**Crystals with the fcc structure: entropy at 298 K, Poisson's ratio, Drude plasma energy and product of resistivity and mean free path**

Listed here are 8 crystals with the fcc structure together with their entropy at 298 K, Poisson's ratio, Drude plasma energy and product of resistivity and mean free path, each obtained from an r2SCAN calculation in VASP.

```
crystal	entropy at 298 K (J/(K·mol of atoms))	Poisson's ratio	Drude plasma energy (eV)	resistivity × mean free path (×10⁻¹⁶ Ω m²)
Pd	37.44	0.397	7.285	4.5
Pt	42.12	0.408	8.800	3.6
Au	50.38	0.441	9.118	8.5
Cu	31.70	0.342	9.292	6.6
Pb	66.23	0.381	9.493	8.2
Rh	31.71	0.257	10.280	3.2
Ir	35.68	0.243	10.687	3.7
Ru	32.02	0.252	10.730	3.5
```

At 0.441, the Poisson's ratio of Au is the highest listed, whereas that of Ir, at 0.243, is the lowest. There is a broad tendency for the Poisson's ratio to move opposite to the Drude plasma energy, so that a higher Drude plasma energy mostly comes with a lower Poisson's ratio. Compare Au with Pd. The former has the higher Drude plasma energy, 9.118 eV against 7.285 eV, but its Poisson's ratio is higher, 0.441 against 0.397.